## Crystals of two elements: density of states near the Fermi level and elastic constant C44

Using PBE+D3 in CP2K, we calculated the density of states near the Fermi level and elastic constant C44 of 7 crystals of two elements, and the results are listed below.

```
crystal  structure  DOS within 0.2 eV of the Fermi level (states/eV per atom)  C44 (GPa)
RbC8        P6/mmm                                                       0.24        3.9
SiPb3         P3m1                                                       0.34        8.6
InSe      P6_3/mmc                                                       0.52       17.8
SrCd     CsCl type                                                       0.71       18.3
BaHg     CsCl type                                                       0.70       18.3
LuS      rock salt                                                       0.41       20.4
LaHg     CsCl type                                                       1.37       27.9
```

For elastic constant C44, the extremes are LaHg (27.9 GPa), with the highest value, and RbC8 (3.9 GPa), with the lowest value. Crystals with a higher density of states near the Fermi level tend to have a higher elastic constant C44 as well, though there are exceptions. Exceptions exist. For SrCd, the density of states near the Fermi level is 0.71 states/eV per atom and the elastic constant C44 18.3 GPa, for LuS they are 0.41 states/eV per atom and 20.4 GPa, so the density of states near the Fermi level of SrCd is higher while its elastic constant C44 is lower.